### Computed distance to the site's neighbours, change in volume per atom and substitution energy for point defects in crystals that contain silicon

Below are distance to the site's neighbours, change in volume per atom and substitution energy of 10 point defects in crystals that contain silicon. The values come from PET-OMat-S+D3(BJ) calculations run in UPET 0.3.1.

```json
[
  {"crystal": "Mg8SiGe3", "crystal structure": "Pm-3m", "defect": "Sb-doped, cell of 24 atoms", "mean distance to neighbours (Å)": 2.8857, "change in volume (%)": 2.762, "substitution energy (eV)": 0.2},
  {"crystal": "BaSi2", "crystal structure": "Pnma", "defect": "Ga-doped, cell of 24 atoms", "mean distance to neighbours (Å)": 2.5816, "change in volume (%)": 0.582, "substitution energy (eV)": 0.3},
  {"crystal": "SiGe", "crystal structure": "P3m1", "defect": "Sn-doped, cell of 36 atoms", "mean distance to neighbours (Å)": 2.5490, "change in volume (%)": 1.391, "substitution energy (eV)": 0.4},
  {"crystal": "SiPBr", "crystal structure": "Ima2", "defect": "Te-doped, cell of 30 atoms", "mean distance to neighbours (Å)": 2.5460, "change in volume (%)": -0.275, "substitution energy (eV)": 1.0},
  {"crystal": "HfSiC2", "crystal structure": "P3m1", "defect": "Ga-doped, cell of 36 atoms", "mean distance to neighbours (Å)": 2.1066, "change in volume (%)": 1.047, "substitution energy (eV)": 1.4},
  {"crystal": "ScInSi2O7", "crystal structure": "C2", "defect": "Pb-doped, cell of 44 atoms", "mean distance to neighbours (Å)": 2.4261, "change in volume (%)": 1.625, "substitution energy (eV)": 2.0},
  {"crystal": "CoSi", "crystal structure": "P2_13", "defect": "In-doped, cell of 32 atoms", "mean distance to neighbours (Å)": 2.6187, "change in volume (%)": 2.909, "substitution energy (eV)": 2.7},
  {"crystal": "Li2SiO3", "crystal structure": "Cmc2_1", "defect": "B-doped, cell of 36 atoms", "mean distance to neighbours (Å)": 1.4918, "change in volume (%)": -2.283, "substitution energy (eV)": 3.3},
  {"crystal": "SiO2", "crystal structure": "P4_2/mnm", "defect": "B-doped, cell of 24 atoms", "mean distance to neighbours (Å)": 1.9290, "change in volume (%)": 1.573, "substitution energy (eV)": 5.2},
  {"crystal": "SiC", "crystal structure": "P6_3mc", "defect": "Na-doped, cell of 32 atoms", "mean distance to neighbours (Å)": 2.2082, "change in volume (%)": 2.707, "substitution energy (eV)": 6.6}
]
```

A larger distance to the site's neighbours generally goes with a lower substitution energy, though not in every case. In-doped CoSi and Te-doped SiPBr break the pattern. Distance to the site's neighbours: 2.6187 Å for In-doped CoSi, 2.5460 Å for Te-doped SiPBr. Substitution energy: 2.7 eV for In-doped CoSi, 1.0 eV for Te-doped SiPBr, so the substitution energy of In-doped CoSi is higher. At the top of the substitution energy range is Na-doped SiC with 6.6 eV. At the bottom is Sb-doped Mg8SiGe3 with 0.2 eV. Neutral defects only. Each energy assumes atoms are exchanged with the pure elements.